The densities of states near the Fermi level of 17 crystals that contain copper were calculated with r2SCAN in Quantum ESPRESSO, and the results are collected in the following table. Before these calculations, the structures were relaxed with PBEsol, a different method. The mean atomic mass is simply obtained from the formula of each crystal, not from the calculations.

```
crystal,structure,mean atomic mass (u),DOS within 0.2 eV of the Fermi level (states/eV per atom)
BaSrCuO3,Imm2,56.08,0.1
Cu2PF,P-4m2,44.27,0.2
Al3Cu,Cu3Au type,36.12,0.3
ZnCuO2,P3m1,40.23,0.6
TiCu,WC type,55.71,1.0
CoCu,CsCl type,61.24,0.8
CoCu,R-3m,61.24,0.5
MgCuNF,P3m1,30.21,1.1
SrCuP,P6_3/mmc,60.71,0.1
CuAuO4,Amm2,54.09,0.6
YCu5,P6/mmm,67.77,0.5
NiCu5AgPt,Pmm2,84.92,0.4
CoNiCu,Cm,60.39,0.9
CuRh,CsCl type,83.23,0.7
Zn3Cu2O5,R3m,40.32,0.5
Cu3Rh,Cmme,73.39,0.7
ZrCu,CsCl type,77.39,1.3
```

Although the mean atomic mass of BaSrCuO3 (56.08 u) is close to that of TiCu (55.71 u), the two crystals differ clearly in density of states near the Fermi level, with 0.1 states/eV per atom and 1.0 states/eV per atom. If we compare the mean atomic mass with the density of states near the Fermi level, no clear pattern emerges from these crystals.